The table below lists the surface energy, electron affinity and band gap of 10 films that contain antimony, all calculated with r2SCAN in VASP.

| crystal | crystal structure | film | surface energy (J/m²) | electron affinity (eV) | band gap (eV) |
|---|---|---|---|---|---|
| Na3Sb(0001) | P6_3/mmc | 4.8 Å | 0.308 | 1.805 | 1.0 |
| KCdSb(100) | P4/nmm | 19.2 Å | 0.353 | 2.824 | 0.5 |
| NaCdSb(010) | Pnma | 4.7 Å | 0.452 | 3.047 | 0.9 |
| Al2GaSb3(11-20) | P3m1 | 8.7 Å | 0.613 | 4.024 | 1.0 |
| Al2InSb3(010) | Imm2 | 13.5 Å | 0.636 | 4.072 | 0.9 |
| Al2InSbAs2(100) | Imm2 | 10.5 Å | 0.627 | 4.243 | 0.9 |
| In5Sb3As2(11-20) | R3m | 6.7 Å | 0.483 | 4.364 | 0.6 |
| AlSb(11-20) | wurtzite | 6.5 Å | 0.617 | 4.456 | 0.9 |
| RhSbS(001) | P2_13 | 12.0 Å | 1.056 | 4.618 | 0.4 |
| Sr2GaSbO6(100) | I4/m | 11.0 Å | 1.421 | 4.722 | 1.5 |

The surface energy ranges from 0.308 J/m² for Na3Sb(0001) to 1.421 J/m² for Sr2GaSbO6(100). Crystals with a larger electron affinity mostly have a higher surface energy as well, although this is a tendency rather than a strict rule. A counterexample is found in In5Sb3As2(11-20) and Al2InSb3(010): 4.364 eV against 4.072 eV in electron affinity, so In5Sb3As2(11-20) has the larger electron affinity, but 0.483 J/m² against 0.636 J/m² in surface energy, so its surface energy is lower.